Table of density and volume per atom: elemental crystals

The density and volume per atom of 8 elemental crystals were computed in the unnamed code at the HSE06 level and are listed here.

| crystal | density (g/cm³) | volume per atom (Å³) |
|---|---|---|
| Rb (bcc) | 1.5 | 94.4 |
| Cs (fcc) | 1.8 | 123.1 |
| As (R-3m) | 5.8 | 21.6 |
| Ga (Pm-3m) | 5.9 | 19.5 |
| In (hcp) | 7.2 | 26.5 |
| Pb (diamond) | 8.0 | 43.1 |
| Ag (fcc) | 10.0 | 17.9 |
| Ag (hcp) | 10.2 | 17.6 |

Crystals with a larger volume per atom mostly have a lower density. The tendency fails for Pb and As. Although Pb has the larger volume per atom, 43.1 Å³ against 21.6 Å³, its density of 8.0 g/cm³ is higher than the 5.8 g/cm³ of As. Pb takes up more volume per atom than As yet has the higher density. The explanation is its mean atomic mass of 207.20 u, against 74.92 u. Density is mean atomic mass divided by volume per atom, so heavier atoms can outweigh a larger volume.